## Energy above the bulk and band gap of sheets that contain sulfur

This table gives calculated energy above the bulk and band gap for 10 sheets that contain sulfur. The method is rVV10, and the calculations were done in the unnamed plane-wave code.

| crystal | form | energy above the bulk (J/m²) | band gap (eV) |
|---|---|---|---|
| GaS | 2 layers | 0.320 | 1.603 |
| Pt2Sn2Se5S3 | 2 layers | 0.409 | 0.853 |
| HfSn3S8 | 2 layers | 0.371 | 0.746 |
| SnBiSbS4 | 2 layers | 0.373 | 0.570 |
| InGe2SbS5 | 2 layers | 0.403 | 0.477 |
| Bi4Sb2Te8S | 2 layers | 0.411 | 0.392 |
| PtMoSeS3 | 2 layers | 0.437 | 0.199 |
| Ta3NbS8 | 2 layers | 0.479 | 0.000 |
| TiTeS | 4 layers | 0.434 | 0.000 |
| HfTaNb2S8 | single layer | 0.456 | 0.000 |

The energy above the bulk mostly runs against the band gap. A larger band gap usually comes with a lower energy above the bulk. Compare Pt2Sn2Se5S3 with SnBiSbS4. With 0.853 eV against 0.570 eV, Pt2Sn2Se5S3 has the larger band gap. Its energy above the bulk, however, is higher, at 0.409 J/m² against 0.373 J/m². The energy above the bulk is highest for Ta3NbS8, at 0.479 J/m², and lowest for GaS, at 0.320 J/m².